### Point defects in crystals that contain aluminium: distance to the site's neighbours, substitution energy and change in volume per atom

Calculated distance to the site's neighbours, substitution energy and change in volume per atom are given for 12 point defects in crystals that contain aluminium, using LDA as implemented in CP2K 2026.2.

| crystal | crystal structure | defect | mean distance to neighbours (Å) | substitution energy (eV) | change in volume (%) |
|---|---|---|---|---|---|
| AlIn2Sb2As | P3m1 | Mg-doped, +2% biaxial strain in the (0001) plane, cell of 24 atoms | 2.73 | 0.2 | 0.465 |
| Al2GaInP4 | P-42m | Pb-doped, cell of 32 atoms | 2.61 | 1.7 | 0.871 |
| AlBSb2 | R3m | Zn-doped, cell of 28 atoms | 2.59 | -1.8 | 1.961 |
| Al4TeSeS2 | P3m1 | Sn-doped, cell of 32 atoms | 2.57 | 1.8 | 0.935 |
| Al3BiSbAs | P3m1 | Ga-doped, cell of 24 atoms | 2.57 | 0.2 | -0.147 |
| NaAlSi | P4/nmm | Zn-doped, cell of 24 atoms | 2.55 | 0.7 | -0.430 |
| Al3BAs2P2 | P3m1 | Pb-doped, cell of 32 atoms | 2.55 | -0.3 | 5.007 |
| Al6As5P | Pm | Mg-doped, cell of 24 atoms | 2.52 | 1.1 | 1.469 |
| Al3Ga4BAs4N4 | P3m1 | Se-doped, cell of 32 atoms | 2.38 | -0.8 | 0.596 |
| AlSe | P-6m2 | S-doped, cell of 32 atoms | 2.32 | -0.5 | -0.827 |
| ScAlGa2N4 | P-42m | Y-doped, cell of 32 atoms | 2.16 | 1.1 | 1.617 |
| GaAl3N4 | Pm | Sc-doped, cell of 32 atoms | 2.02 | 0.1 | 2.112 |

We find the lowest substitution energy for Zn-doped AlBSb2, -1.8 eV, and the highest for Sn-doped Al4TeSeS2, 1.8 eV. In this set, substitution energy and distance to the site's neighbours appear unrelated. On average, substitution energy is -1.0 eV for the 3 crystals that contain boron and 0.7 eV for the rest. Only neutral defects are treated, and each energy refers to exchange of atoms with the pure elements.